### Computed surface energy, minimum direct gap and ionisation energy for films that contain gallium

The table lists the surface energy, minimum direct gap and ionisation energy of 11 films that contain gallium, calculated with PBE in VASP 6.6.1.

| crystal | crystal structure | film | surface energy (J/m²) | minimum direct gap (eV) | ionisation energy (eV) |
|---|---|---|---|---|---|
| AlGa4Sb5(100) | Imm2 | 8.8 Å | 0.5 | 0.719 | 4.590 |
| Al2Ga2C3(11-20) | R-3m | 5.0 Å | 1.6 | 0.509 | 4.714 |
| AlGa2SbAs2(100) | Imm2 | 8.4 Å | 0.5 | 0.713 | 4.788 |
| Ga2In3As5(100) | I-4m2 | 6.4 Å | 0.5 | 0.708 | 4.851 |
| Al2Ga2InAs5(11-20) | R3m | 6.2 Å | 0.6 | 0.561 | 5.131 |
| GaInN2(010) | Pmc2_1 | 5.9 Å | 1.3 | 0.928 | 5.146 |
| GaInSbP(11-20) | P3m1 | 4.3 Å | 0.2 | 1.503 | 5.227 |
| AlGa4P5(100) | Imm2 | 7.8 Å | 0.8 | 1.348 | 5.452 |
| Al2GaIn2P5(11-20) | R3m | 6.0 Å | 0.7 | 0.715 | 5.470 |
| Al2Ga2AsP3(010) | Cm | 7.8 Å | 0.7 | 1.866 | 5.588 |
| GaN(10-10) | wurtzite | 5.6 Å | 1.4 | 1.929 | 5.701 |

Minimum direct gap and ionisation energy are positively correlated in this set: crystals whose minimum direct gap is larger mostly have a higher ionisation energy. AlGa4Sb5(100) and Al2Ga2InAs5(11-20) run counter to this tendency. With 0.719 eV, AlGa4Sb5(100) has a larger minimum direct gap than Al2Ga2InAs5(11-20) with 0.561 eV, but a lower ionisation energy: 4.590 eV compared with 5.131 eV. The mean ionisation energy is 5.434 eV for the 4 crystals that contain phosphorus and 4.989 eV for all other crystals in the table.